Gap between filled and empty levels, distance to the site's neighbours and change in volume per atom in a set of tin-doped crystals that contain germanium

Below are the gap between filled and empty levels, distance to the site's neighbours and change in volume per atom of 7 tin-doped crystals that contain germanium. We calculated them with PBEsol, using GPAW.

```
crystal  crystal structure                      defect  gap between filled and empty levels (eV)  mean distance to neighbours (Å)  change in volume (%)
Si3GeO8                 C2  Sn-doped, cell of 24 atoms                                     3.868                           1.9254                  3.71
Ge3N4                Fd-3m  Sn-doped, cell of 28 atoms                                     1.606                           2.1100                  2.52
Si2Ge                 C2/m  Sn-doped, cell of 24 atoms                                     0.417                           2.5344                  2.47
Si7Ge5                  R3  Sn-doped, cell of 24 atoms                                     0.233                           2.5568                  1.90
Si6Ge                   Cm  Sn-doped, cell of 28 atoms                                     0.389                           2.5414                  1.57
SiGe2                I-4m2  Sn-doped, cell of 30 atoms                                     0.406                           2.5854                  1.45
Cs2GeF6              Fm-3m  Sn-doped, cell of 36 atoms                                     5.968                           1.9800                  1.43
```

Crystals with a larger distance to the site's neighbours tend to have a smaller gap between filled and empty levels. The rule is not strict. Compare Sn-doped SiGe2 and Sn-doped Si7Ge5. Sn-doped SiGe2 has the larger distance to the site's neighbours, 2.5854 Å against 2.5568 Å. But its gap between filled and empty levels, 0.406 eV, is larger than the 0.233 eV of Sn-doped Si7Ge5. Of all the crystals here, Sn-doped Cs2GeF6 has the largest gap between filled and empty levels: 5.968 eV. At the other end sits Sn-doped Si7Ge5, with 0.233 eV.